**Band gaps of crystals that contain antimony**

Below are band gaps of 10 crystals that contain antimony. None of the values is measured. They were computed in VASP 6.6.1 with HSE06. The structures were relaxed beforehand with PBEsol. Mean atomic mass is derived from the formula. It is not an output of the calculations.

```
crystal                mean atomic mass (u)  band gap (eV)
CaSb2O6 (P-31m)                       42.18           4.61
ScSbO4 (I4_1/amd)                     38.45           3.80
Ca3SbN (Pm-3m)                        51.20           1.11
Ga4SbP3 (P-43m)                       61.70           1.10
ScPtSb (half-Heusler)                120.60           1.00
In2BSb3 (I-4m2)                      100.95           0.00
InSb (P4/nmm)                        118.29           0.00
AlInSbN (R3m)                         69.39           0.00
AlSb (NiAs type)                      74.37           0.00
SbTe4 (P4/mcc)                       126.43           0.00
```

A mean band gap of 0.00 eV holds for the 3 crystals that contain indium. The remaining ones average 1.66 eV. The mean atomic mass and the band gap tend to move in opposite directions. Crystals with a higher mean atomic mass mostly have a smaller band gap. Compare ScPtSb with AlInSbN. The mean atomic mass of ScPtSb is higher, at 120.60 u against 69.39 u. The band gap of ScPtSb is larger, at 1.00 eV against 0.00 eV. This breaks the trend.